r2SCAN calculations performed in GPAW provide the minimum direct gap, density, mean nearest-neighbour distance and effective electron mass of the 17 crystals that contain potassium collected here.

| crystal | minimum direct gap (eV) | density (g/cm³) | mean nearest-neighbour distance (Å) | electron mass (mₑ) |
|---|---|---|---|---|
| KZn4As3 (P4/mmm) | 0.4 | 5.036 | 2.64 | 0.22 |
| K4HgP2 (R-3m) | 1.4 | 2.803 | 2.91 | 0.31 |
| K3Sb (Fm-3m) | 1.4 | 2.650 | 3.65 | 0.17 |
| K2PdBr4 (P4/mmm) | 1.4 | 3.519 | 2.73 | 0.82 |
| K4ZnP2 (R-3m) | 1.4 | 1.991 | 2.82 | 0.30 |
| K3P (Fm-3m) | 1.6 | 2.011 | 3.41 | 0.20 |
| KInTe2 (I4/mcm) | 1.6 | 4.862 | 3.04 | 0.30 |
| K4ZnP2 (C222_1) | 1.6 | 2.154 | 2.84 | 0.28 |
| K5LiSe3 (P-62m) | 1.9 | 2.304 | 2.93 | 0.33 |
| K2InAgF6 (Fm-3m) | 2.1 | 4.018 | 2.30 | 0.49 |
| KS (P-62m) | 2.1 | 1.954 | 2.66 | 0.51 |
| K2AgBiCl6 (Fm-3m) | 3.1 | 3.307 | 2.88 | 0.38 |
| RbKCd2F6 (Fm-3m) | 3.8 | 4.511 | 2.38 | 0.46 |
| KCdF3 (cubic perovskite) | 5.7 | 4.102 | 2.37 | 0.47 |
| RbKCa2F6 (Fm-3m) | 7.2 | 3.019 | 2.40 | 0.54 |
| CsKH2F4 (I422) | 7.3 | 3.175 | 1.60 | 0.54 |
| K2NaYF6 (Fm-3m) | 7.3 | 3.026 | 2.35 | 0.56 |

With 0.82 mₑ, K2PdBr4 has the largest effective electron mass of all entries, whereas the effective electron mass of K3Sb, 0.17 mₑ, is the smallest. A larger effective electron mass is, for most entries, accompanied by a smaller mean nearest-neighbour distance.

This does not apply to every pair. K2PdBr4 has a larger effective electron mass than K2InAgF6 (0.82 mₑ and 0.49 mₑ) and nevertheless a larger mean nearest-neighbour distance (2.73 Å and 2.30 Å). K5LiSe3 and KZn4As3 form another such case. With 0.33 mₑ, K5LiSe3 has a larger effective electron mass than KZn4As3 with 0.22 mₑ, but its mean nearest-neighbour distance is larger, at 2.93 Å against 2.64 Å. For the crystals that contain phosphorus, 4 in number, the effective electron mass averages 0.27 mₑ. The others average 0.45 mₑ.